**Band gaps of crystals of space group Cm**

The table below lists the band gaps of 17 crystals of space group Cm, calculated with r2SCAN in VASP. Unlike the other columns, the mean atomic mass was not calculated. It is fixed by the formula of each crystal.

```
crystal   band gap (eV)  mean atomic mass (u)
Ga3BAs4             0.7                 64.96
YAl7N8              3.8                 24.36
W2N3                0.0                 81.94
HfO2                2.6                 70.16
GaN                 1.3                 41.87
Al2GaN3             3.9                 27.62
BeSe                3.0                 43.99
SnSe                0.4                 98.84
NiSi16              0.6                 29.89
MgZn3O4             1.8                 35.56
SnO2                2.3                 50.24
Ga3AlAs4            1.2                 66.98
PtS2                1.3                 86.40
Al3BSb4             0.3                 72.35
AlGa3P4             1.9                 45.01
ScAl7N8             4.7                 21.62
ScAl3N4             4.3                 22.74
```

There is a general tendency for the band gap to fall as the mean atomic mass rises: a higher mean atomic mass mostly goes with a smaller band gap. HfO2 and NiSi16 go against this tendency. The mean atomic mass is higher for HfO2 (70.16 u) than for NiSi16 (29.89 u), whereas the band gap of HfO2, 2.6 eV, is larger than that of NiSi16, 0.6 eV.

ScAl7N8 has the largest band gap in the table, at 4.7 eV, whereas the smallest band gap belongs to W2N3, at 0.0 eV. For the 6 crystals that contain nitrogen, the mean band gap comes to 3.0 eV. For all other crystals it is 1.5 eV.